Minimum direct gaps in crystals of three elements

With HSE06@PBE in GPAW 26.7.0, we calculate the minimum direct gaps of 13 crystals of three elements and list them below. The structures come from an earlier relaxation with PBEsol. The mean atomic mass does not come from the calculations. It follows from the formula.

<table>
<tr><th>crystal</th><th>mean atomic mass (u)</th><th>minimum direct gap (eV)</th></tr>
<tr><td>Al2Si2O7 (C2/c)</td><td>20</td><td>7.1</td></tr>
<tr><td>SrCaO2 (P-6m2)</td><td>40</td><td>5.0</td></tr>
<tr><td>ZrSnO4 (Cmmm)</td><td>46</td><td>4.0</td></tr>
<tr><td>YGaN2 (Cm)</td><td>47</td><td>2.5</td></tr>
<tr><td>BaMoO4 (I4_1/a)</td><td>50</td><td>5.9</td></tr>
<tr><td>Ge2SnC3 (Imm2)</td><td>50</td><td>2.4</td></tr>
<tr><td>Y3TaO7 (Cmme)</td><td>51</td><td>3.7</td></tr>
<tr><td>HfGeO4 (Pc)</td><td>53</td><td>5.5</td></tr>
<tr><td>Si3GeSn2 (I-4m2)</td><td>66</td><td>0.8</td></tr>
<tr><td>Ca4PdSe6 (R-3c)</td><td>67</td><td>0.6</td></tr>
<tr><td>KHgO (C2/m)</td><td>85</td><td>2.0</td></tr>
<tr><td>Cs6Cl4O (R-3c)</td><td>87</td><td>3.7</td></tr>
<tr><td>RbAuTe (Pmma)</td><td>137</td><td>1.5</td></tr>
</table>

The minimum direct gap ranges from 0.6 eV for Ca4PdSe6 to 7.1 eV for Al2Si2O7. The minimum direct gap and the mean atomic mass mostly move in opposite directions in this table.

HfGeO4 and YGaN2 break the tendency. The minimum direct gap is larger for HfGeO4 (5.5 eV, against 2.5 eV), while the mean atomic mass is higher for HfGeO4 (53 u, against 47 u). Splitting the table, we find a mean minimum direct gap of 4.6 eV among the 8 crystals that contain oxygen and 1.6 eV among the remaining ones.